I calculated the distance to the site's neighbours and substitution energy for 14 point defects in crystals that contain selenium with MACE-MPA-0+D3(BJ), using MACE 0.3.16, and list the results below.

| crystal | crystal structure | defect | mean distance to neighbours (Å) | substitution energy (eV) |
|---|---|---|---|---|
| WSeS | P-6m2 | Sb-doped, cell of 36 atoms | 2.7362 | 2.66 |
| HfSnSe3S | P3m1 | Sb-doped, cell of 24 atoms | 2.9552 | 2.16 |
| Ga4Se3S | P3m1 | As-doped, cell of 32 atoms | 2.4347 | 1.46 |
| Mo4Te3Se2S3 | P3m1 | Fe-doped, cell of 36 atoms | 2.5000 | 1.39 |
| AlSe | P-6m2 | P-doped, cell of 32 atoms | 2.3120 | 1.26 |
| Al4Se3S | P3m1 | Cd-doped, +3% biaxial strain in the (0001) plane, cell of 32 atoms | 2.6351 | 0.93 |
| TiSnSeS3 | P3m1 | Sb-doped, cell of 24 atoms | 2.6217 | 0.82 |
| GaSe | – | Si-doped, sheet, cell of 36 atoms | 2.3846 | 0.76 |
| GaIn2Se3 | P1 | Cd-doped, cell of 36 atoms | 2.6971 | 0.70 |
| WMoSe4 | C2/m | V-doped, cell of 24 atoms | 2.4931 | 0.20 |
| HfSeS | P-3m1 | Zr-doped, cell of 36 atoms | 2.6740 | 0.08 |
| GaTlSeS | P3m1 | I-doped, cell of 32 atoms | 2.7677 | 0.08 |
| InCuSe2 | I-42d | Cd-doped, cell of 32 atoms | 2.6359 | 0.07 |
| ZrHfSe4 | P-3m1 | I-doped, cell of 36 atoms | 2.9876 | -0.22 |

I see no clear relation between distance to the site's neighbours and substitution energy in this table. I-doped ZrHfSe4 has the largest distance to the site's neighbours in the table, at 2.9876 Å, and P-doped AlSe the smallest, at 2.3120 Å.

All defects here are neutral. Their energies refer to atoms exchanged with the pure elements.